### Calculated values of maximum atomic spin moment and substitution energy, point defects in crystals that contain aluminium

Below are the maximum atomic spin moment and substitution energy of 17 point defects in crystals that contain aluminium. All values come from r2SCAN calculations run in the unnamed plane-wave code.

```json
[
  {"crystal": "MnAlO3", "crystal structure": "P-1", "defect": "F-doped, cell of 30 atoms", "max. spin moment of an atom (μB)": 3.951, "substitution energy (eV)": -0.55},
  {"crystal": "MnAl2FeRh4", "crystal structure": "P4/mmm", "defect": "Zn-doped, cell of 32 atoms", "max. spin moment of an atom (μB)": 3.938, "substitution energy (eV)": 1.64},
  {"crystal": "AlGaIn2As2P2", "crystal structure": "Fmm2", "defect": "Fe-doped, cell of 32 atoms", "max. spin moment of an atom (μB)": 3.502, "substitution energy (eV)": 1.93},
  {"crystal": "AlFeCo2", "crystal structure": "Heusler", "defect": "Ge-doped, cell of 32 atoms", "max. spin moment of an atom (μB)": 2.977, "substitution energy (eV)": 0.47},
  {"crystal": "AlFe3", "crystal structure": "Fm-3m", "defect": "Ru-doped, cell of 32 atoms", "max. spin moment of an atom (μB)": 2.705, "substitution energy (eV)": 0.21},
  {"crystal": "NbAlCo2", "crystal structure": "Heusler", "defect": "Ga-doped, cell of 32 atoms", "max. spin moment of an atom (μB)": 1.190, "substitution energy (eV)": 0.45},
  {"crystal": "AlGaO3", "crystal structure": "R32", "defect": "Ce-doped, cell of 40 atoms", "max. spin moment of an atom (μB)": 0.886, "substitution energy (eV)": 1.79},
  {"crystal": "TiAlCo2", "crystal structure": "Heusler", "defect": "Ga-doped, cell of 32 atoms", "max. spin moment of an atom (μB)": 0.828, "substitution energy (eV)": 0.42},
  {"crystal": "Al2CuO4", "crystal structure": "spinel", "defect": "Ge-doped, cell of 28 atoms", "max. spin moment of an atom (μB)": 0.594, "substitution energy (eV)": 3.40},
  {"crystal": "BaAl2O4", "crystal structure": "P6_322", "defect": "P-doped, cell of 42 atoms", "max. spin moment of an atom (μB)": 0.432, "substitution energy (eV)": 7.15},
  {"crystal": "NbAlO4", "crystal structure": "Pbcn", "defect": "Sn-doped, cell of 48 atoms", "max. spin moment of an atom (μB)": 0.353, "substitution energy (eV)": 5.69},
  {"crystal": "AlCuO2", "crystal structure": "P6_3/mmc", "defect": "Se-doped, cell of 32 atoms", "max. spin moment of an atom (μB)": 0.352, "substitution energy (eV)": 11.09},
  {"crystal": "AlGaB4N6", "crystal structure": "Cm", "defect": "Sn-doped, cell of 72 atoms", "max. spin moment of an atom (μB)": 0.193, "substitution energy (eV)": 8.54},
  {"crystal": "AlGa7N8", "crystal structure": "Cm", "defect": "Si-doped, cell of 48 atoms", "max. spin moment of an atom (μB)": 0.169, "substitution energy (eV)": 6.06},
  {"crystal": "AlN", "crystal structure": "wurtzite", "defect": "Ge-doped, +2.4% biaxial strain in the (0001) plane, cell of 72 atoms", "max. spin moment of an atom (μB)": 0.149, "substitution energy (eV)": 5.17},
  {"crystal": "ScAlIn2N4", "crystal structure": "P-42m", "defect": "Hg-doped, cell of 32 atoms", "max. spin moment of an atom (μB)": 0.142, "substitution energy (eV)": 6.41},
  {"crystal": "Zn2AlCuTe4", "crystal structure": "I-42m", "defect": "Sn-doped, cell of 40 atoms", "max. spin moment of an atom (μB)": 0.128, "substitution energy (eV)": 1.71}
]
```

F-doped MnAlO3 shows the largest maximum atomic spin moment in the table (3.951 μB). The smallest maximum atomic spin moment belongs to Sn-doped Zn2AlCuTe4 (0.128 μB). Crystals with a larger maximum atomic spin moment tend to have a lower substitution energy, though not without exception. The tendency does not hold for P-doped BaAl2O4 and Sn-doped Zn2AlCuTe4. Although P-doped BaAl2O4 has a larger maximum atomic spin moment (0.432 μB against 0.128 μB), its substitution energy is higher (7.15 eV against 1.71 eV). Averaged over the 3 crystals that contain iron, the maximum atomic spin moment is 3.207 μB. For the rest of the table the mean is 0.919 μB. With maximum atomic spin moment values of 0.353 μB and 0.352 μB, Sn-doped NbAlO4 and Se-doped AlCuO2 are close in maximum atomic spin moment. Their substitution energy values, 5.69 eV and 11.09 eV, are not.